GPAW was used with r2SCAN for all entries. The table holds ionisation energy, surface energy and minimum direct gap. It covers 9 films that contain phosphorus.

| crystal | crystal structure | film | ionisation energy (eV) | surface energy (J/m²) | minimum direct gap (eV) |
|---|---|---|---|---|---|
| LuPO4(110) | I4_1/amd | 9.6 Å | 7.816 | 1.1 | 5.333 |
| Al3As2P(100) | I-4m2 | 8.0 Å | 5.732 | 0.9 | 2.001 |
| In3AsPN(11-20) | P3m1 | 4.0 Å | 5.573 | 0.4 | 1.875 |
| Al2BAsP2(100) | I-4m2 | 3.6 Å | 5.349 | 0.6 | 1.899 |
| Ga3As2P(010) | Imm2 | 11.8 Å | 5.292 | 0.7 | 1.728 |
| AlGeP(11-20) | P3m1 | 7.8 Å | 5.285 | 1.1 | 0.801 |
| In3AsP2(010) | Imm2 | 6.3 Å | 5.228 | 0.8 | 1.253 |
| Al3AsPN(010) | Imm2 | 5.5 Å | 4.812 | 1.0 | 0.703 |
| CaCd2P2(11-20) | P-3m1 | 8.6 Å | 4.476 | 0.8 | 1.068 |

The top value of the ionisation energy belongs to LuPO4(110): 7.816 eV. The bottom value belongs to CaCd2P2(11-20): 4.476 eV. The ionisation energy tends to follow the minimum direct gap. Crystals whose minimum direct gap is larger mostly have an ionisation energy that is higher. Al2BAsP2(100) and In3AsPN(11-20) break this trend. Al2BAsP2(100) has the larger minimum direct gap of the two, 1.899 eV against 1.875 eV. Yet its ionisation energy is lower: 5.349 eV against 5.573 eV.